### Minimum direct gap and effective electron mass for crystals that contain lithium: calculated values

The table below lists minimum direct gap and effective electron mass for 8 crystals that contain lithium, all calculated with HSE06 in VASP 6.6.1.

```
crystal            minimum direct gap (eV)  electron mass (mₑ)
KLiHgTe2 (I-4m2)                       1.3                0.14
KLiCdTe2 (I-4m2)                       2.2                0.18
KLiZnTe2 (I-4m2)                       2.4                0.19
LiMg2GaS4 (I-42m)                      4.4                0.30
LiTaSe3 (R3c)                          1.5                0.47
Li8GeSnO8 (Amm2)                       5.1                0.59
Li8SiSnO8 (Amm2)                       5.3                0.65
LiTaO3 (R3c)                           5.3                0.95
```

- Here the minimum direct gap decreases step by step as one element moves down its group: KLiZnTe2 2.4 eV, KLiCdTe2 2.2 eV, KLiHgTe2 1.3 eV.
- As a rule, crystals with a larger minimum direct gap here also have a larger effective electron mass, though not every pair follows it.
- Look at KLiZnTe2 and LiTaSe3 to see that the rule is not strict: KLiZnTe2 has a larger minimum direct gap (2.4 eV against 1.5 eV), but a smaller effective electron mass (0.19 mₑ against 0.47 mₑ).
- Taking the 3 crystals that contain oxygen on their own gives a mean minimum direct gap of 5.2 eV, against 2.4 eV for the others.